## Computed defect formation energy and gap between filled and empty levels for point defects in crystals that contain oxygen

I ran r2SCAN calculations in the unnamed code for 10 point defects in crystals that contain oxygen, and the table below gives the defect formation energy and gap between filled and empty levels that came out of them.

| crystal | crystal structure | defect | defect formation energy (eV) | gap between filled and empty levels (eV) |
|---|---|---|---|---|
| MgSb2O6 | P4_2/mnm | O interstitial, cell of 37 atoms | 2.44 | 2.20 |
| NaCoO2 | R-3m | O interstitial, cell of 29 atoms | 2.21 | 1.76 |
| YScSiO5 | C2 | O vacancy (site 2 of 10), cell of 31 atoms | 6.95 | 1.44 |
| Sc2O3 | Ia-3 | O vacancy, cell of 39 atoms | 0.53 | 1.16 |
| MgSnO2 | P2_1/m | Sn interstitial, cell of 33 atoms | 2.81 | 0.37 |
| Na7Al3O8 | P-1 | Li interstitial, cell of 37 atoms | 1.35 | 0.00 |
| ScNbPb2O6 | Amm2 | Pb vacancy, cell of 29 atoms | 5.09 | 0.00 |
| Mg2GeSnO6 | R3 | Sn vacancy, cell of 39 atoms | 10.90 | 0.00 |
| MgZnO2 | Cmmm | Li interstitial, cell of 33 atoms | 0.46 | 0.00 |
| Os3Sn15O14 | Cm | Cu interstitial, cell of 33 atoms | 2.61 | 0.00 |

The 3 crystals that contain tin have a mean gap between filled and empty levels of 0.12 eV, while the others average 0.94 eV. The defect formation energy and the gap between filled and empty levels do not seem to be connected in any obvious way here. The defect energies are for neutral defects, with atoms exchanged with the pure elements.